## Antimony-doped crystals: distance to the site's neighbours and density of states near the Fermi level

Calculated distance to the site's neighbours and density of states near the Fermi level of 12 antimony-doped crystals. Method PBE, program unnamed.

```
crystal      crystal structure                                                             defect  mean distance to neighbours (Å)  DOS within 0.4 eV of the Fermi level (states/eV per atom)
TiSi                      Pnma                                         Sb-doped, cell of 32 atoms                             2.71                                                       0.44
TaWSe4                       –                                  Sb-doped, sheet, cell of 36 atoms                             2.75                                                       0.34
CoNi3Si8                  Pmmm                                         Sb-doped, cell of 24 atoms                             2.48                                                       0.26
Ni2Pt2Si3Ge               P4mm  Sb-doped, −2% biaxial strain in the (001) plane, cell of 32 atoms                             2.75                                                       0.35
Si5Ge3SnC3                  Cm                                         Sb-doped, cell of 24 atoms                             2.52                                                       0.17
W2MoN3                    P3m1                                         Sb-doped, cell of 48 atoms                             2.42                                                       0.61
TaNbAsP                   Imm2                                         Sb-doped, cell of 36 atoms                             2.71                                                       0.24
NiPtIr2Si4                  Pm                                         Sb-doped, cell of 32 atoms                             2.68                                                       0.26
Cd2SnSe3                 P-3m1                                         Sb-doped, cell of 24 atoms                             2.93                                                       0.13
BaSrPd4As4                C2/m                                         Sb-doped, cell of 30 atoms                             2.76                                                       0.45
NbReSi                   P-62m                                         Sb-doped, cell of 27 atoms                             2.69                                                       0.51
NiSi2                 fluorite                                         Sb-doped, cell of 24 atoms                             2.49                                                       0.32
```

The highest density of states near the Fermi level belongs to Sb-doped W2MoN3 at 0.61 states/eV per atom, the lowest density of states near the Fermi level to Sb-doped Cd2SnSe3 at 0.13 states/eV per atom. Distance to the site's neighbours shows no clear dependence on density of states near the Fermi level among these crystals.